Computed work function, maximum atomic spin moment and density of states near the Fermi level across films with (110) faces

For 7 films with (110) faces, work function, maximum atomic spin moment and density of states near the Fermi level were computed with CP2K 2026.2 at the PBE level and are collected below.

| crystal | crystal structure | film | work function (eV) | max. spin moment of an atom (μB) | DOS within 0.2 eV of the Fermi level (states/eV per atom) |
|---|---|---|---|---|---|
| MnFeNi2(110) | Pmmm | 4.2 Å | 4.40 | 4.05 | 0.79 |
| FeNi3B2(110) | Fmm2 | 3.6 Å | 4.54 | 2.88 | 0.80 |
| HfCo(110) | CsCl type | 13.4 Å | 4.09 | 1.03 | 0.61 |
| CoMoSi(110) | half-Heusler | 5.9 Å | 4.43 | 0.00 | 0.61 |
| Al2Fe3Ru3(110) | – | 8 Å, Ru at the surface | 4.80 | 2.55 | 1.00 |
| TiCo(110) | – | 8 Å, Ti at the surface | 4.12 | 0.89 | 0.77 |
| MnO(110) | rock salt | 4.7 Å | 3.32 | 4.86 | 0.54 |

The highest density of states near the Fermi level in the table belongs to Al2Fe3Ru3(110) (1.00 states/eV per atom), the lowest to MnO(110) (0.54 states/eV per atom). Where the work function is larger, the density of states near the Fermi level is usually higher too. An exception is CoMoSi(110), whose work function of 4.43 eV exceeds that of TiCo(110) (4.12 eV), yet whose density of states near the Fermi level (0.61 states/eV per atom) is lower than that of TiCo(110) (0.77 states/eV per atom). Crystals that contain iron (3 in total) have a mean density of states near the Fermi level of 0.86 states/eV per atom, against 0.63 states/eV per atom for the others.